### Films that contain oxygen: electron affinity, ionisation energy and minimum direct gap

Using GPAW and WC, the electron affinity, ionisation energy and minimum direct gap were calculated for 9 films that contain oxygen. The results are tabulated below. Structural relaxation was carried out beforehand with r2SCAN, and the resulting structures were used without further change.

| crystal | crystal structure | film | electron affinity (eV) | ionisation energy (eV) | minimum direct gap (eV) |
|---|---|---|---|---|---|
| RbO(100) | Immm | 4.2 Å | 0.89 | 1.9 | 1.02 |
| ZrTiO4(001) | P2_1 | 15.3 Å | 1.42 | 3.9 | 2.53 |
| Hf2N2O(101) | I4/mmm | 11.2 Å | 2.95 | 5.1 | 2.61 |
| TiWO5(100) | Pmn2_1 | 9.4 Å | 5.59 | 6.6 | 1.40 |
| BeO(001) | P4_2/mnm | 13.4 Å | 1.43 | 7.0 | 5.56 |
| HfO2(010) | Pca2_1 | 15.0 Å | 3.41 | 7.1 | 3.73 |
| TiO2(10-11) | P3_121 | 3.9 Å | 4.77 | 7.5 | 2.71 |
| SiO2(0001) | P3_221 | 7.3 Å | 4.30 | 8.2 | 3.95 |
| GeO2(0001) | P3_221 | 7.6 Å | 5.35 | 8.2 | 2.91 |

There is a general tendency for the minimum direct gap to increase along with the ionisation energy, with some departures from it. The trend does not hold for GeO2(0001) and BeO(001). Although the ionisation energy of GeO2(0001) is higher (8.2 eV compared with 7.0 eV), its minimum direct gap of 2.91 eV is smaller than the 5.56 eV of BeO(001). BeO(001) and HfO2(010) have nearly the same ionisation energy (7.0 eV and 7.1 eV) but clearly different minimum direct gaps (5.56 eV and 3.73 eV).